Distance to the site's neighbours and change in volume per atom for a set of point defects in crystals that contain potassium

For 9 point defects in crystals that contain potassium, the distance to the site's neighbours and change in volume per atom were calculated in VASP 6.6.1 at the PBEsol level and are listed below.

| crystal | crystal structure | defect | mean distance to neighbours (Å) | change in volume (%) |
|---|---|---|---|---|
| KSnAs | P6_3mc | Bi-doped, cell of 24 atoms | 2.79 | 1.7 |
| K2ZrO3 | Pnma | Ca-doped, cell of 24 atoms | 2.54 | 5.3 |
| KLiTe | P4/nmm | 12.5% Co, +1.5% biaxial strain in the (001) plane | 2.71 | −0.9 |
| K6BrCl5 | C2/m | 20% S | 3.21 | 1.1 |
| KTaO3 | cubic perovskite | Nb-doped, cell of 40 atoms | 1.99 | 0.0 |
| KAlSb4 | Pnma | 6.25% Te | 2.82 | 0.4 |
| K5Br2Cl3 | R-3m | 6.67% Sr | 3.00 | 2.3 |
| Rb2KAu3Sb2 | R-3m | Sr-doped, cell of 32 atoms | 3.98 | −0.7 |
| KS | P-62m | P-doped, cell of 36 atoms | 2.12 | 0.7 |

The largest change in volume per atom in the table belongs to Ca-doped K2ZrO3 (5.3 %), the smallest to KLiTe with 12.5% Co (−0.9 %). Distance to the site's neighbours and change in volume per atom do not appear to be related in any clear way here.